### Elastic constant C13, bulk modulus and elastic constant C11 of crystals that contain tellurium

This page collects calculated elastic constant C13, bulk modulus and elastic constant C11 for 9 crystals that contain tellurium. The calculations were carried out in VASP at the PBEsol level.

```
crystal	structure	C13 (GPa)	bulk modulus (GPa)	C11 (GPa)
Sn3TeSe2	P-3m1	41	52.96	92.43
Fe2TeSe	P-6m2	57	87.89	135.65
CsYTe2	R-3m	20	29.61	51.10
Cd5Te4Se	I-4	38	43.46	59.03
Mg3Te2Se	P-3m1	32	54.48	100.55
BaTeS2	P-42_1m	19	41.27	80.45
NbTeF2	P4/mmm	20	92.29	227.85
Pb3Te2Se	P-6m2	36	46.07	61.58
MgHg2Te3	I-4m2	34	39.65	62.72
```

For NbTeF2, a bulk modulus of 92.29 GPa is calculated, which is the highest in the table. The lowest bulk modulus is that of CsYTe2, 29.61 GPa. When the crystals are compared by elastic constant C11, those with the higher values are mostly found to have a higher bulk modulus too. BaTeS2 and Pb3Te2Se go against this. Although the elastic constant C11 of BaTeS2 (80.45 GPa) is higher than that of Pb3Te2Se (61.58 GPa), a lower bulk modulus is obtained for BaTeS2: 41.27 GPa against 46.07 GPa.